**Calculated bulk modulus, minimum optical phonon frequency and mean nearest-neighbour distance for crystals that contain mercury**

Below are bulk modulus, minimum optical phonon frequency and mean nearest-neighbour distance for 16 crystals that contain mercury. They come from calculations with LDA, carried out in VASP 6.6.1. The mean atomic mass column comes from the formulas, not from the calculations.

```
crystal             bulk modulus (GPa)  min. optical phonon at Γ (cm⁻¹)  mean atomic mass (u)  mean nearest-neighbour distance (Å)
Mg4HgO5 (Immm)                   164.1                              -84                    38                                 2.07
HgF2 (fluorite)                  120.2                              214                    80                                 2.37
ZnHg (P4/mmm)                     77.0                               65                   133                                 2.78
Zn2HgSeS2 (Cm)                    74.5                               41                    79                                 2.35
ZnCdHgS3 (Imm2)                   73.1                               32                    79                                 2.41
ZnHgSe2 (P-4m2)                   63.7                               38                   106                                 2.48
Hg3SeS2 (I-4m2)                   63.6                               21                   124                                 2.55
MgHgS2 (R3m)                      63.4                               43                    72                                 2.45
CdHgSeS (R3m)                     62.0                               28                   106                                 2.55
Hg2SeS (P-4m2)                    61.9                               20                   128                                 2.56
Hg4TeSe2S (Amm2)                  55.4                               11                   140                                 2.60
Ag2HgSiTe4 (I-42m)                54.2                               25                   119                                 2.61
CdHgTeSe (P3m1)                   50.6                               24                   130                                 2.66
Cd3HgTe2Se2 (Pmm2)                50.6                               23                   119                                 2.68
ZnCd2Hg3Te6 (Cm)                  47.3                               23                   138                                 2.71
Na2MgHg (P6_3/mmc)                26.1                               33                    68                                 2.96
```

Crystals with a larger mean nearest-neighbour distance tend to have a lower bulk modulus, though not in every case. Compare ZnHg and CdHgSeS: mean nearest-neighbour distance 2.78 Å and 2.55 Å, bulk modulus 77.0 GPa and 62.0 GPa. Here the crystal with the larger mean nearest-neighbour distance has the higher bulk modulus, against the trend. Of all entries, Mg4HgO5 shows the highest bulk modulus (164.1 GPa) and Na2MgHg the lowest (26.1 GPa). The phonon frequencies in the table follow the usual convention, with imaginary frequencies written as negative numbers. If one is present, this form of the structure is not stable.